The change in volume per atom and distance to the site's neighbours of 8 point defects in crystals that contain indium were computed with LDA. SIESTA 5.4.2 was used for all runs, and the table shows the results.

```
crystal    crystal structure                      defect  change in volume (%)  mean distance to neighbours (Å)
GaIn3N4                P-43m                     6.25% C                  0.50                             2.10
Al3InAs4               P-43m  Si-doped, cell of 32 atoms                  0.11                             2.45
GaIn7Se8                  Pm                     6.25% P                 -0.57                             2.49
InSe                     R3m                    12.5% Ir                 -6.66                             2.61
GaIn3SbP3               Pmm2                    8.33% Sn                  0.48                             2.71
Ga2InCuO4              P-6m2                      25% As                 19.82                             2.75
In5SbAs4                  Cm                    6.67% Pb                  1.58                             2.78
InBi                  P4/nmm                      25% Ge                 -2.11                             3.43
```

The largest distance to the site's neighbours belongs to InBi with 25% Ge, at 3.43 Å. The smallest belongs to GaIn3N4 with 6.25% C, at 2.10 Å. In this table, the change in volume per atom and the distance to the site's neighbours show no clear relation.